Crystals that contain aluminium, calculated volume per atom and minimum direct gap

The table lists volume per atom and minimum direct gap for 9 crystals that contain aluminium, calculated with PW91 in ABINIT.

\begin{tabular}{lrrr}
\hline
crystal & structure & volume per atom (Å³) & minimum direct gap (eV) \\
\hline
AlIn2N3 & Immm & 11.57 & 0.95 \\
Al2GaInN4 & P3m1 & 12.21 & 1.09 \\
Al4AsP3 & Amm2 & 21.46 & 1.50 \\
Sc2AlN3 & Immm & 10.56 & 1.64 \\
GaAlP2 & P-4m2 & 20.87 & 1.75 \\
YAl2GaN4 & P3m1 & 12.71 & 2.18 \\
NbAlO4 & P-4m2 & 10.05 & 2.20 \\
Al3AsP2 & P3m1 & 21.72 & 2.35 \\
ScAl2GaN4 & P3m1 & 11.88 & 2.83 \\
\hline
\end{tabular}

The volume per atom does not follow the minimum direct gap in any clear way. The volume per atom is largest for Al3AsP2, at 21.72 Å³, and smallest for NbAlO4, at 10.05 Å³. For the 3 crystals that contain phosphorus, the mean volume per atom comes to 21.35 Å³. The remaining crystals give 11.50 Å³.

Calculations of this kind leave open whether all these crystals can be made. Some of them exist only on paper.